## Formation energy, Debye temperature and longitudinal speed of sound of crystals that contain gallium

Listed here are 14 crystals that contain gallium together with their formation energy, Debye temperature and longitudinal speed of sound. The values were computed with PET-MAD-S 1.6 in UPET.

| crystal | formation energy (eV/atom) | elastic Debye temperature (K) | longitudinal speed of sound (km/s) |
|---|---|---|---|
| YSc4GaN6 (Cmmm) | -1.76 | 766.4 | 8.625 |
| Al5GaN6 (P31m) | -1.49 | 860.2 | 9.731 |
| Al2GaN3 (P3m1) | -1.32 | 794.9 | 9.107 |
| Cs2LiGaH4F2 (C2/m) | -1.20 | 229.2 | 3.107 |
| Sc3Ga2InN6 (P2/m) | -1.11 | 680.1 | 7.937 |
| AlGaS3 (C2/m) | -1.03 | 443.5 | 6.360 |
| Al2Ga3InN6 (Cm) | -0.86 | 634.2 | 7.709 |
| Ga4Te2Se3S (Cm) | -0.65 | 219.1 | 3.354 |
| Al3Ga2P4N (Imm2) | -0.61 | 527.6 | 7.161 |
| AlGa2SbN2 (Cm) | -0.42 | 427.5 | 5.699 |
| GaBP2 (Cm) | -0.36 | 627.9 | 7.764 |
| Al3GaBiSb3 (Pmm2) | -0.18 | 244.8 | 4.092 |
| AlGa4In2AuSb8 (Cm) | -0.16 | 203.9 | 3.667 |
| Ga2In2BiSbP2 (P3m1) | -0.10 | 210.2 | 3.650 |

The formation energy ranges from -1.76 eV/atom for YSc4GaN6 to -0.10 eV/atom for Ga2In2BiSbP2. In general, the Debye temperature is lower where the formation energy is higher. An exception is found in GaBP2 and Cs2LiGaH4F2: the formation energy of GaBP2 is higher (-0.36 eV/atom against -1.20 eV/atom), but its Debye temperature of 627.9 K is higher than the 229.2 K of Cs2LiGaH4F2. The 4 crystals that contain antimony have a mean formation energy of -0.21 eV/atom. The others have a mean of -1.04 eV/atom.

The calculations do not establish that every one of these crystals can be produced. Some of them exist only on paper.